Calculated maximum zone-centre phonon frequency without LO shift and minimum optical phonon frequency of crystals that contain bismuth

Calculations with MACE-MPA-0+D3(BJ) in MACE 0.3.16 yield the maximum zone-centre phonon frequency without LO shift and minimum optical phonon frequency of 9 crystals that contain bismuth, which the table collects. The column of mean atomic mass follows from the chemical formula and was not calculated.

```json
[
  {"crystal": "Bi4Te3O3", "structure": "R3m", "max. phonon at Γ, no LO shift (cm⁻¹)": 316.8, "mean atomic mass (u)": 127, "min. optical phonon at Γ (cm⁻¹)": -118.2},
  {"crystal": "Al3BiO6", "structure": "Cm", "max. phonon at Γ, no LO shift (cm⁻¹)": 788.0, "mean atomic mass (u)": 39, "min. optical phonon at Γ (cm⁻¹)": -73.7},
  {"crystal": "Bi4Te3Se3", "structure": "Pm", "max. phonon at Γ, no LO shift (cm⁻¹)": 174.0, "mean atomic mass (u)": 146, "min. optical phonon at Γ (cm⁻¹)": 14.5},
  {"crystal": "Bi4Te3S3", "structure": "R3m", "max. phonon at Γ, no LO shift (cm⁻¹)": 263.2, "mean atomic mass (u)": 131, "min. optical phonon at Γ (cm⁻¹)": 20.4},
  {"crystal": "BiSb3Te5Se", "structure": "R3m", "max. phonon at Γ, no LO shift (cm⁻¹)": 181.2, "mean atomic mass (u)": 129, "min. optical phonon at Γ (cm⁻¹)": 23.6},
  {"crystal": "BiTeCl", "structure": "P6_3mc", "max. phonon at Γ, no LO shift (cm⁻¹)": 214.8, "mean atomic mass (u)": 124, "min. optical phonon at Γ (cm⁻¹)": 24.1},
  {"crystal": "Bi2Sb2Te4SeS", "structure": "Cm", "max. phonon at Γ, no LO shift (cm⁻¹)": 207.8, "mean atomic mass (u)": 128, "min. optical phonon at Γ (cm⁻¹)": 39.8},
  {"crystal": "Bi4Te4SeS", "structure": "C2/m", "max. phonon at Γ, no LO shift (cm⁻¹)": 197.6, "mean atomic mass (u)": 146, "min. optical phonon at Γ (cm⁻¹)": 40.3},
  {"crystal": "Ga2BiN3", "structure": "Imm2", "max. phonon at Γ, no LO shift (cm⁻¹)": 577.1, "mean atomic mass (u)": 65, "min. optical phonon at Γ (cm⁻¹)": 84.5}
]
```

The minimum optical phonon frequency ranges from -118.2 cm⁻¹ for Bi4Te3O3 to 84.5 cm⁻¹ for Ga2BiN3. Between maximum zone-centre phonon frequency without LO shift and minimum optical phonon frequency, the values in the table reveal no clear connection.

Where the table shows a negative phonon frequency, the mode is imaginary, and the structure cannot be stable in this form. These calculations leave open whether all the crystals can be made, and a number of them exist only on paper.